**Crystals of space group Pmmn: lattice parameter a and density**

The table lists the lattice parameter a and density of 9 crystals of space group Pmmn, which we calculate with WC in SIESTA. We derive the mean atomic mass from the formula, not from the calculations.

\begin{tabular}{lrrr}
\hline
crystal & a (Å) & density (g/cm³) & mean atomic mass (u) \\
\hline
Cu3Sn & 4.2589 & 9.1 & 77 \\
HfNiGe2 & 3.9885 & 10.3 & 96 \\
ZrHfGe2 & 3.9319 & 9.2 & 104 \\
Ta2O5 & 3.8443 & 7.6 & 63 \\
HfTiGe2 & 3.7945 & 9.0 & 93 \\
CoNiSi4 & 3.7813 & 5.0 & 38 \\
CaZnS2 & 3.7608 & 3.7 & 42 \\
CaZnO2 & 3.1703 & 4.9 & 34 \\
NaCd & 3.1228 & 4.7 & 68 \\
\hline
\end{tabular}

Crystals with a higher density mostly have a larger lattice parameter a as well. HfNiGe2 and Cu3Sn run against this tendency: HfNiGe2 has the higher density of the two (10.3 g/cm³ against 9.1 g/cm³), yet its lattice parameter a, 3.9885 Å, is smaller than that of Cu3Sn, 4.2589 Å. The mean density reaches 9.5 g/cm³ among the 3 crystals that contain germanium and 5.8 g/cm³ among the rest. Of all entries, HfNiGe2 has the highest density, at 10.3 g/cm³, and CaZnS2 has the lowest, at 3.7 g/cm³.